Calculated elastic constant C11, density, elastic constant C44 and shear modulus of crystals that contain silver

The table below lists the elastic constant C11, density, elastic constant C44 and shear modulus of 12 crystals that contain silver, all calculated with PET-OMAD-S in UPET 0.3.1.

| crystal | C11 (GPa) | density (g/cm³) | C44 (GPa) | shear modulus (GPa) |
|---|---|---|---|---|
| Cs2InAgCl6 (Fm-3m) | 50.0 | 4.2 | 11.2 | 12 |
| MgAg6Cl8 (Fm-3m) | 64.5 | 5.0 | 6.3 | 9 |
| AlAgSe2 (I-42d) | 74.8 | 5.0 | 13.3 | 14 |
| ScAgSeS (R3m) | 127.5 | 5.5 | 3.1 | 11 |
| CuAgHgPbS4 (I-4) | 73.3 | 6.4 | 24.1 | 16 |
| AlAg (P-3m1) | 133.5 | 6.9 | 10.2 | 19 |
| SrZn2Ag2 (I4/mmm) | 87.2 | 6.9 | 21.8 | 15 |
| GaAgO2 (R-3m) | 233.2 | 7.3 | 14.5 | 46 |
| Ti2CuAg (P4mm) | 167.6 | 7.3 | 91.0 | 57 |
| ZnAg3 (Cu3Au type) | 142.2 | 10.2 | 50.4 | 37 |
| Cu4Ag2AuSn (P3m1) | 147.4 | 10.7 | 38.1 | 28 |
| GaAgPtRu (F-43m) | 232.7 | 13.4 | 69.8 | 47 |

The density is highest for GaAgPtRu, at 13.4 g/cm³, and lowest for Cs2InAgCl6, at 4.2 g/cm³. In general, a higher elastic constant C11 goes along with a higher density in this set. GaAgO2 and Cu4Ag2AuSn go against this: GaAgO2 has the higher elastic constant C11 of the two (233.2 GPa against 147.4 GPa), yet its density is lower (7.3 g/cm³ against 10.7 g/cm³). GaAgO2 and GaAgPtRu nearly match in elastic constant C11, at 233.2 GPa and 232.7 GPa, but not in density, where they give 7.3 g/cm³ and 13.4 g/cm³.